Calculated values of density and Drude plasma energy follow for 8 crystals of three elements. Method: PBE. Program: VASP. The mean atomic mass comes from the formula, not from the calculations.

| crystal | structure | density (g/cm³) | Drude plasma energy (eV) | mean atomic mass (u) |
|---|---|---|---|---|
| Hf2TiC3 | I4/mmm | 10.30 | 3.172 | 73.5 |
| Co2AgSn | Heusler | 9.74 | 5.248 | 86.1 |
| TiPdGe | P4/nmm | 7.73 | 5.773 | 75.6 |
| MgHfB4 | Immm | 6.92 | 4.700 | 41.0 |
| Al3Ni2Rh | P-3m1 | 6.57 | 6.143 | 50.2 |
| Ti3CN2 | P-3m1 | 5.19 | 6.431 | 30.6 |
| BaSrCd2 | Heusler | 5.14 | 3.860 | 112.4 |
| TiSiN | I-4m2 | 4.36 | 3.455 | 30.0 |

Ti3CN2 has the highest Drude plasma energy in the table, at 6.431 eV, and Hf2TiC3 the lowest, at 3.172 eV. No clear pattern links the mean atomic mass to the Drude plasma energy among these crystals.